This table gives calculated values of the minimum direct gap, volume per atom and density for 9 crystals that contain tin. The calculations were carried out with LAK in VASP. The mean atomic mass is derived from the composition given by the formula, not from any calculation.

```
crystal	minimum direct gap (eV)	volume per atom (Å³)	density (g/cm³)	mean atomic mass (u)
TiFe2Sn (Heusler)	0.8	13.972	8.268	69.6
Sr2TiSnO6 (P4/mmm)	3.4	12.938	5.619	43.8
CsSnBr3 (cubic perovskite)	1.0	40.626	4.016	98.3
Na2WSnO6 (R-3)	3.6	11.753	6.281	44.5
SrSnB2O6 (R-3)	5.2	12.072	4.456	32.4
SnO2 (P6_422)	2.6	23.180	3.599	50.2
HfSnO4 (P-42_1m)	3.5	12.456	8.025	60.2
Ba2TiSnO6 (Pmm2)	3.3	13.915	6.411	53.7
SnC (wurtzite)	1.4	16.536	6.564	65.4
```

Of all the entries, TiFe2Sn shows the smallest minimum direct gap and SrSnB2O6 the largest, with values of 0.8 eV and 5.2 eV respectively. A larger volume per atom usually goes together with a smaller minimum direct gap in this table.

A case that does not fit is that of SnO2 and TiFe2Sn. The volume per atom is 23.180 Å³ for SnO2 and 13.972 Å³ for TiFe2Sn, and the minimum direct gap is 2.6 eV and 0.8 eV, so the crystal with the larger volume per atom here has the larger minimum direct gap. If the table is divided into the 6 crystals that contain oxygen and the others, the mean minimum direct gap of the two groups is 3.6 eV and 1.1 eV respectively.